Table of minimum direct gap, density and volume per atom for crystals of three elements

The minimum direct gap, density and volume per atom of 19 crystals of three elements were calculated with PBEsol, using GPAW 26.7.0, and are collected in the table.

| crystal | structure | minimum direct gap (eV) | density (g/cm³) | volume per atom (Å³) |
|---|---|---|---|---|
| RbKCl2 | R-3m | 5.00 | 2.50 | 32.4 |
| Sc2Ti2S7 | C2/m | 0.64 | 2.67 | 23.1 |
| NaLaS2 | R-3m | 2.86 | 3.78 | 24.8 |
| ZrSi5Ge6 | C2 | 0.40 | 4.07 | 22.7 |
| SrCaO4 | I422 | 3.07 | 4.27 | 12.4 |
| AlIn3P4 | I-42m | 1.19 | 4.29 | 23.9 |
| Si3GeSn2 | I-4m2 | 0.21 | 4.36 | 25.0 |
| Zn2CdS3 | Cmc2_1 | 1.70 | 4.50 | 20.9 |
| Zn4SeS3 | Pm | 1.76 | 4.54 | 20.0 |
| CdGeP2 | I-42d | 0.80 | 4.63 | 22.2 |
| Cs2SnF6 | P-3m1 | 5.65 | 4.84 | 19.0 |
| AlCuO2 | P6_3/mmc | 2.52 | 5.07 | 10.0 |
| In4SbP3 | I-42m | 0.21 | 5.13 | 27.3 |
| HfTi3O8 | Pmmm | 1.87 | 5.69 | 11.0 |
| BaGeO3 | P6_3mc | 3.54 | 6.04 | 14.2 |
| HfTi3O8 | P-4m2 | 2.33 | 6.23 | 10.0 |
| Hf2In2O7 | C2/m | 2.64 | 7.03 | 15.0 |
| TaAlO4 | Cmmm | 1.82 | 7.23 | 10.4 |
| LuTaO4 | Pc | 3.53 | 9.67 | 12.0 |

- For the 8 crystals that contain oxygen, the mean volume per atom is 11.9 Å³. The remaining crystals give 23.8 Å³.
- Crystals with a larger volume per atom mostly have a lower density.
- The tendency does not hold for In4SbP3 and SrCaO4. Although In4SbP3 has the larger volume per atom of the two (27.3 Å³, 12.4 Å³), its density of 5.13 g/cm³ is higher than the 4.27 g/cm³ of SrCaO4.
- Although In4SbP3 has the larger volume per atom, it is the denser of the two because its atoms are heavier on average: 84.2 u against 31.9 u for SrCaO4.
- Hf2In2O7 and AlCuO2 are a further exception. Hf2In2O7 has the larger volume per atom (15.0 Å³ against 10.0 Å³), yet its density of 7.03 g/cm³ is higher than that of AlCuO2, which is 5.07 g/cm³.
- The mean atomic mass of Hf2In2O7 is 63.5 u, compared with 30.6 u for AlCuO2. This heavier mass more than makes up for its larger volume per atom, so Hf2In2O7 is the denser.